The table below lists mean nearest-neighbour distance, density of states near the Fermi level, work function and interlayer binding energy for 7 sheets that contain tellurium. All values were calculated at the PBE+D3(BJ) level with VASP.

```
crystal,form,mean nearest-neighbour distance (Å),DOS within 0.2 eV of the Fermi level (states/eV per atom),work function (eV),binding energy of the two layers (J/m²)
In2Te3,"parallel, Te over Te",2.9322,0.4,5.31,0.2404
ZrTe2,"parallel, Te over a deeper Te",2.8914,0.3,4.88,0.5384
TiTe2,"parallel, Te over a deeper Te",2.7515,0.5,4.82,0.5950
HfTe2,"parallel, Te over Hf",2.8755,0.3,4.73,0.4253
SiTe2,"parallel, Te over a deeper Te",2.7086,0.5,4.72,0.3948
VTe2,"turned 180°, Te over a deeper Te",2.6800,0.6,4.54,0.5854
Ce2TeI2,"turned 180°, I over I",3.1458,2.6,3.79,0.1761
```

The interlayer binding energy and the mean nearest-neighbour distance broadly move in opposite directions: a higher interlayer binding energy usually comes with a smaller mean nearest-neighbour distance. A counterexample is ZrTe2 against SiTe2: its interlayer binding energy is higher (0.5384 J/m² against 0.3948 J/m²), but its mean nearest-neighbour distance of 2.8914 Å is larger than the 2.7086 Å of SiTe2.